Computed maximum atomic spin moment, formation energy and band gap on the k-point mesh of selected crystals of space group Imma

The table lists the maximum atomic spin moment, formation energy and band gap on the k-point mesh of 10 crystals of space group Imma, calculated with PBE+U in VASP. Gaps under 0.1 eV are given as zero.

```
crystal    max. spin moment of an atom (μB)  formation energy (eV/atom)  gap on the k-point mesh (eV)
CsTiFeF6                                3.8                      -3.218                           0.0
KMnCrF6                                 4.7                      -3.053                           1.8
KMn3F7                                  4.7                      -2.952                           2.8
KCrFeF6                                 3.8                      -2.936                           2.3
RbCrCdF6                                2.9                      -2.901                           3.7
RbCrAgF6                                2.9                      -2.550                           0.0
TiVCoO4                                 2.6                      -2.517                           0.0
YMn2BiO7                                3.2                      -2.322                           0.4
GaFeAg2F7                               3.8                      -2.238                           1.0
LiVPdO4                                 0.0                      -1.888                           0.9
```

On average, the maximum atomic spin moment is 1.9 μB for the 3 crystals that contain oxygen and 3.8 μB for the rest. As a tendency, the formation energy decreases as the maximum atomic spin moment increases, so crystals with a larger maximum atomic spin moment mostly show a lower formation energy.

The tendency does not hold for GaFeAg2F7 and RbCrCdF6. Although the maximum atomic spin moment of GaFeAg2F7 is larger (3.8 μB against 2.9 μB), its formation energy is higher (-2.238 eV/atom against -2.901 eV/atom). Likewise, KMn3F7 has a larger maximum atomic spin moment than CsTiFeF6 (4.7 μB and 3.8 μB), while its formation energy is higher, with -2.952 eV/atom compared with -3.218 eV/atom. Whether all of these crystals can be made is not shown by the calculations, and some exist only on paper.